For 11 crystals that contain aluminium, the Debye temperature and minimum optical phonon frequency were calculated with SevenNet-l3i5, using SevenNet 0.13.0. The values are collected below. The mean atomic mass is not a calculated result. It follows directly from the formula.

\begin{tabular}{lrrrr}
\hline
crystal & structure & elastic Debye temperature (K) & min. optical phonon at Γ (cm⁻¹) & mean atomic mass (u) \\
\hline
AlTlCdTe4 & I-4 & 142.8 & 43 & 122.0 \\
TiTaAl2 & Pmmm & 275.8 & 63 & 70.7 \\
Y2AlFe2Sb & Amm2 & 312.4 & 102 & 73.0 \\
AlBAs2 & R3m & 354.1 & 91 & 46.9 \\
AlFeBi2O6 & R3 & 380.5 & 82 & 59.7 \\
AlGa2P2N & Imm2 & 407.1 & 85 & 40.4 \\
Al4Co2NiIr & Pmm2 & 413.6 & 76 & 59.6 \\
Ti3Nb3Al2C4 & P3m1 & 558.3 & 49 & 43.7 \\
Cr2Al2C3 & C2/m & 575.2 & 189 & 27.7 \\
Al2Ga3InN6 & Pm & 577.9 & 99 & 38.5 \\
TiAl3N4 & P-43m & 678.2 & 214 & 23.1 \\
\hline
\end{tabular}

On the whole, the Debye temperature falls as the mean atomic mass rises: where the mean atomic mass is higher, the Debye temperature tends to be lower. Compare Y2AlFe2Sb and TiTaAl2: the mean atomic mass is 73.0 u for Y2AlFe2Sb and 70.7 u for TiTaAl2, while the Debye temperature is 312.4 K and 275.8 K. So here the higher mean atomic mass goes with the higher Debye temperature. The mean Debye temperature is 554.4 K for the 3 crystals that contain nitrogen and 376.6 K for those that do not. The highest Debye temperature in the set belongs to TiAl3N4 at 678.2 K, the lowest to AlTlCdTe4 at 142.8 K.